Films with (001) faces that contain oxygen: electron affinity and band gap

Using CP2K and PBE, we calculated the electron affinity and band gap of 12 films with (001) faces that contain oxygen, and the table that follows lists them for each crystal. All calculations start from structures that were relaxed with PBEsol in a previous step.

```
crystal         crystal structure                     film  electron affinity (eV)  band gap (eV)
BiVO4(001)                 I4_1/a                    8.7 Å                    5.28            1.9
GeO2(001)                    Pbcn                    4.8 Å                    5.00            3.5
TiO2(001)                  P2_1/c                    7.4 Å                    4.87            2.9
Al2O3(001)                   C2/m                   10.9 Å                    4.04            2.8
MnWO4(001)                   P2/c                    5.0 Å                    3.98            1.9
AlGaCu2O4(001)               Pnnm                    7.3 Å                    3.75            0.9
HfTiO4(001)                  C2/m                   21.6 Å                    3.63            2.6
YNbO4(001)                   P2/c                    5.3 Å                    3.17            4.1
MgZnO2(001)                     –  11 Å, Zn at the surface                    3.04            1.4
Al2SiO5(001)                 Cmcm                    9.1 Å                    2.93            5.1
BaSnPbO4(001)                   –  13 Å, Pb at the surface                    2.74            2.3
LiAlO2(001)              P4_12_12                    6.3 Å                    2.58            3.9
```

The electron affinity is largest for BiVO4(001), at 5.28 eV, and smallest for LiAlO2(001), at 2.58 eV. For this set of crystals, the band gap neither rises nor falls in any recognisable way with the electron affinity.